Band gap and mean nearest-neighbour distance of crystals of space group P1

We look at 6 crystals of space group P1. The table gives their band gap and mean nearest-neighbour distance. The values were calculated in the unnamed plane-wave code with PBEsol.

| crystal | band gap (eV) | mean nearest-neighbour distance (Å) |
|---|---|---|
| ZrHf2Sn3N8 | 1.10 | 2.043 |
| Si3Ge5SnPb | 0.18 | 2.455 |
| AlGa2In3As6 | 0.16 | 2.494 |
| Al8Ag3Au4Pt | 0.00 | 2.586 |
| Zn2In3Cd3 | 0.00 | 2.853 |
| MgZnIn3Cd3 | 0.00 | 3.028 |

Sort the crystals by mean nearest-neighbour distance. The band gap then mostly falls. So a larger mean nearest-neighbour distance tends to mean a smaller band gap. The mean nearest-neighbour distance ranges from 2.043 Å for ZrHf2Sn3N8 to 3.028 Å for MgZnIn3Cd3.